Below are the outward shift of the neighbours, maximum shift of a host atom and defect formation energy of 17 point defects in crystals that contain nitrogen. They come from PBEsol calculations in Quantum ESPRESSO.

```
crystal   crystal structure                                              defect  mean outward shift of neighbours (Å)  max. shift of a host atom (Å)  defect formation energy (eV)
InAlN2                 R-3m                 Al-on-In antisite, cell of 28 atoms                                -0.133                          0.135                        -2.606
InTlN2                 P3m1   In-on-Tl antisite (site 2 of 2), cell of 32 atoms                                -0.072                          0.085                        -1.734
YSc2AlN4               C2/m                  Y-on-Al antisite, cell of 32 atoms                                 0.125                          0.147                        -1.262
GaAlN2                P-4m2                 Ga-on-Al antisite, cell of 32 atoms                                 0.048                          0.048                         1.757
WMo3N4                P-6m2          N vacancy (next to 6 Mo), cell of 31 atoms                                -0.004                          0.060                         1.775
YIn2N3                P-3m1  N vacancy (next to 3 In and 3 Y), cell of 23 atoms                                 0.012                          0.066                         2.834
LiH2N                   I-4                         N vacancy, cell of 31 atoms                                -0.488                          1.368                         3.154
ZrTiN2                P-6m2                         N vacancy, cell of 35 atoms                                 0.052                          0.146                         3.179
Y3Sc5N8                Pmm2           N vacancy (site 1 of 6), cell of 31 atoms                                 0.068                          0.099                         3.300
Li4NF                I4_1/a                         N vacancy, cell of 23 atoms                                 0.160                          0.339                         3.777
Ti5CN4                 C2/m          Ti vacancy (next to 6 N), cell of 29 atoms                                 0.078                          0.113                         3.999
Hf4CN3                 Cmmm  Hf vacancy (next to 2 C and 4 N), cell of 31 atoms                                 0.085                          0.105                         4.123
Ti3CN2                P-3m1          Ti vacancy (next to 6 N), cell of 23 atoms                                 0.073                          0.073                         4.473
GaInN2                 P3m1                  N-on-Ga antisite, cell of 36 atoms                                 0.108                          0.321                         6.146
Al3InN4                  Cm          Al vacancy (site 2 of 3), cell of 31 atoms                                 0.281                          0.343                         8.899
Sc3AlN4               Pm-3m                        Sc vacancy, cell of 31 atoms                                 0.088                          0.116                         9.557
Al2GaN3               P-3m1   Al-on-N antisite (next to 6 Al), cell of 24 atoms                                 0.168                          0.180                        14.377
```

Defect formation energy and outward shift of the neighbours mostly rise together. A higher defect formation energy usually comes with a larger outward shift of the neighbours. Compare the N vacancy in Y3Sc5N8 with the Y-on-Al antisite in YSc2AlN4. The defect formation energy of the N vacancy in Y3Sc5N8 is higher, at 3.300 eV against -1.262 eV. But its outward shift of the neighbours is smaller, at 0.068 Å against 0.125 Å. The N vacancy in LiH2N and the N vacancy in ZrTiN2 nearly match in defect formation energy: 3.154 eV against 3.179 eV. In outward shift of the neighbours they do not: -0.488 Å against 0.052 Å.